Below are 7 crystals of four elements with their minimum optical phonon frequency, volume per atom, formation energy and elastic constant C13, each calculated with MACE-MPA-0+D3(BJ) using MACE.

| crystal | structure | min. optical phonon at Γ (cm⁻¹) | volume per atom (Å³) | formation energy (eV/atom) | C13 (GPa) |
|---|---|---|---|---|---|
| Y2AlInN4 | R3m | 84 | 12.5 | -1.1002 | 102 |
| ScAl2InN4 | P3m1 | 48 | 12.5 | -1.1459 | 111 |
| Y2GaInO6 | P-6m2 | 47 | 13.5 | -2.8606 | 131 |
| Ca2ZrPbO6 | P4/mmm | -239 | 14.6 | -2.4920 | 72 |
| GaCu2BS4 | I-4 | 82 | 16.0 | -0.5451 | 83 |
| Ba2TaGaN4 | P4mm | 71 | 16.3 | -0.9398 | 66 |
| CuBiAsCl | R3m | 18 | 26.8 | -0.1910 | 7 |

The elastic constant C13 ranges from 7 GPa for CuBiAsCl to 131 GPa for Y2GaInO6. Where the elastic constant C13 is higher, the volume per atom is mostly smaller. Compare Y2GaInO6 and Y2AlInN4: the elastic constant C13 is 131 GPa against 102 GPa, the volume per atom 13.5 Å³ against 12.5 Å³, so Y2GaInO6 combines a higher elastic constant C13 with a volume per atom that is larger. The elastic constant C13 averages 115 GPa over the 3 crystals that contain indium and 57 GPa over all others.

Where the table shows a negative phonon frequency, the mode is imaginary and the structure is not stable in this form.